Maximum zone-centre phonon frequency without LO shift and minimum direct gap for a set of crystals of space group Ibam

For 6 crystals of space group Ibam we tabulate the maximum zone-centre phonon frequency without LO shift and minimum direct gap. These are computed results, obtained with PBEsol using VASP.

```
crystal    max. phonon at Γ, no LO shift (cm⁻¹)  minimum direct gap (eV)
Na2CdSe2                                    201                    1.264
K2NaGaAs2                                   225                    0.899
Na2ZnSe2                                    234                    1.833
Na2CaSe2                                    271                    2.064
Na3AgS2                                     320                    2.544
Na2MgSe2                                    355                    2.082
```

As a general trend, a crystal with a higher maximum zone-centre phonon frequency without LO shift tends to have a larger minimum direct gap too. One case running against this is K2NaGaAs2, whose maximum zone-centre phonon frequency without LO shift (225 cm⁻¹) exceeds that of Na2CdSe2 (201 cm⁻¹) while its minimum direct gap (0.899 eV) is smaller than that of Na2CdSe2 (1.264 eV).